Calculations with PET-OMAD-S in UPET supplied the elastic constant C11, shear modulus, elastic constant C12 and volume per atom shown for the 9 crystals of two elements in this table.

| crystal | structure | C11 (GPa) | shear modulus (GPa) | C12 (GPa) | volume per atom (Å³) |
|---|---|---|---|---|---|
| SrPb3 | Cu3Au type | 50 | 16.04 | 30.47 | 30.2 |
| AuSn2 | fluorite | 83 | 3.29 | 55.65 | 24.8 |
| CoSb3 | Im-3 | 194 | 59.12 | 34.46 | 22.7 |
| InAu2 | I4/mmm | 102 | 9.80 | 92.81 | 18.7 |
| Ta8Au | I4/mmm | 235 | 49.36 | 167.06 | 17.5 |
| VAl3 | I4/mmm | 217 | 91.28 | 92.65 | 14.4 |
| Ir2P | antifluorite | 574 | 90.67 | 148.37 | 14.1 |
| NbC | zinc blende | 258 | 55.37 | 180.18 | 13.8 |
| ZnBe5 | P6/mmm | 224 | 87.97 | 72.57 | 9.2 |

Crystals with a larger volume per atom tend to have a lower shear modulus, though the trend is not strict. Among the crystals that break the pattern are CoSb3 and Ta8Au, where a larger volume per atom for CoSb3 (22.7 Å³ against 17.5 Å³) goes with a higher shear modulus (59.12 GPa against 49.36 GPa). The same pattern is broken again by VAl3 and NbC. Here VAl3 shows the larger volume per atom (14.4 Å³, while NbC has 13.8 Å³), and still the shear modulus of VAl3, 91.28 GPa, is higher than the 55.37 GPa of NbC. Separating out the 3 crystals that contain gold gives a mean shear modulus of 20.82 GPa for that group and 66.74 GPa for the remainder. At 91.28 GPa, the shear modulus of VAl3 is the highest listed, whereas that of AuSn2, at 3.29 GPa, is the lowest.